A table of 10 crystals of four elements is given below, with the Poisson's ratio, Debye temperature, formation energy and elastic constant C11 of each. These quantities were computed with MACE-MPA-0, and MACE was used for the calculations.

| crystal | Poisson's ratio | elastic Debye temperature (K) | formation energy (eV/atom) | C11 (GPa) |
|---|---|---|---|---|
| NaScZr2O6 (Fm-3m) | 0.306 | 572.0 | -2.78 | 321.4 |
| ZrHf2Ti2N5 (R-3m) | 0.280 | 566.5 | -1.76 | 436.1 |
| ScZn2PN4 (I-4) | 0.305 | 557.4 | -0.74 | 209.2 |
| Mg4Si3SnN8 (P3m1) | 0.337 | 530.8 | -0.76 | 199.7 |
| Sc4ZnCdO8 (R3m) | 0.310 | 475.6 | -2.93 | 242.8 |
| Sr2HfPbO6 (P4/m) | 0.262 | 430.4 | -2.68 | 205.6 |
| HfTiWC (P-6m2) | 0.355 | 302.4 | -0.30 | 272.2 |
| Mg3Zn2CdSe6 (P3m1) | 0.329 | 236.4 | -0.96 | 77.9 |
| Li4AlAgAu2 (R-3m) | 0.364 | 195.3 | -0.39 | 102.5 |
| CuAuSnBi (P3m1) | 0.382 | 152.0 | -0.05 | 88.8 |

The formation energy ranges from -2.93 eV/atom for Sc4ZnCdO8 to -0.05 eV/atom for CuAuSnBi. As a rule, crystals with a higher formation energy are seen to have a higher Poisson's ratio as well, although there are exceptions. The trend does not hold everywhere. Compared with Sc4ZnCdO8, ZrHf2Ti2N5 has a higher formation energy (-1.76 eV/atom against -2.93 eV/atom), but its Poisson's ratio is lower (0.280 against 0.310). Another exception is seen when ScZn2PN4 is compared with Mg3Zn2CdSe6. Although the formation energy of ScZn2PN4 is higher (-0.74 eV/atom versus -0.96 eV/atom), the Poisson's ratio of ScZn2PN4 is lower, with 0.305 against 0.329.